## Table of volume per atom, Young's modulus and bulk modulus for crystals that contain arsenic

The table below lists the volume per atom, Young's modulus and bulk modulus of 9 crystals that contain arsenic, calculated with rVV10 in the unnamed plane-wave code.

```
crystal             volume per atom (Å³)  Young's modulus (GPa)  bulk modulus (GPa)
AsPN2F4 (Cm)                        14.4                   19.1                17.4
GaAsP2Te6 (R3)                      31.2                   28.0                24.3
AsNF2 (Cmc2_1)                      15.2                   16.4                17.0
SbAsTe3 (C2/m)                      32.0                   52.1                35.6
PbAs2Te2Se2 (R-3m)                  28.5                   59.9                40.2
As3PSe6 (Pm)                        24.5                   46.6                31.5
As2Te3 (R-3m)                       29.6                   58.9                38.8
As3PTe6 (Cm)                        29.4                   47.7                32.4
SbAsS3 (C2/m)                       24.2                   27.3                24.8
```

Of all the crystals listed, PbAs2Te2Se2 comes out with the highest Young's modulus (59.9 GPa), while AsNF2 has the lowest (16.4 GPa). A higher Young's modulus tends to come with a higher bulk modulus in this table. GaAsP2Te6 and SbAsS3 go against this: GaAsP2Te6 has a Young's modulus of 28.0 GPa and SbAsS3 one of 27.3 GPa, but the bulk modulus is 24.3 GPa for GaAsP2Te6 and 24.8 GPa for SbAsS3, so that of GaAsP2Te6 is lower. On average, the Young's modulus comes to 49.3 GPa for the 5 crystals that contain tellurium and to 27.4 GPa for the remaining ones.